The change in volume per atom, distance to the site's neighbours, substitution energy and maximum gap near the Fermi level of 8 point defects in crystals that contain lithium are given in the table below. None of these values is measured: each was calculated with PBEsol in VASP 6.6.1.

| crystal | crystal structure | defect | change in volume (%) | mean distance to neighbours (Å) | substitution energy (eV) | max. gap near the Fermi level (eV) |
|---|---|---|---|---|---|---|
| Li3PO4 | Pmn2_1 | F-doped, cell of 32 atoms | 2.529 | 1.80 | 1.985 | 2.4 |
| LiIO3 | P6_3 | W-doped, cell of 30 atoms | -4.276 | 1.81 | -3.758 | 2.9 |
| Li2TaSbO6 | R3 | Ti-doped, cell of 40 atoms | -0.482 | 1.97 | 2.397 | 3.0 |
| LiNbO2 | P6_3/mmc | Mg-doped, cell of 32 atoms | 0.632 | 2.07 | 1.622 | 1.7 |
| LiAlO2 | R-3m | F-doped, −0.75% biaxial strain in the (0001) plane, cell of 28 atoms | 2.691 | 2.13 | 3.876 | 4.8 |
| Li2TaNbO6 | R3 | Zn-doped, cell of 40 atoms | 0.980 | 2.16 | 2.943 | 3.1 |
| LiF | wurtzite | S-doped, cell of 36 atoms | 4.915 | 2.34 | 6.493 | 4.7 |
| Cs2LiYCl6 | Fm-3m | Tl-doped, cell of 40 atoms | -0.894 | 3.61 | 2.502 | 4.8 |

The data suggest that the maximum gap near the Fermi level tends to increase with the substitution energy, even if not every crystal follows this. One exception concerns S-doped LiF and Tl-doped Cs2LiYCl6. The substitution energy is higher for S-doped LiF (6.493 eV) than for Tl-doped Cs2LiYCl6 (2.502 eV), while the maximum gap near the Fermi level of S-doped LiF, at 4.7 eV, is smaller than that of Tl-doped Cs2LiYCl6, at 4.8 eV. Each defect is neutral, and its energy is calculated for atoms exchanged with the pure elements.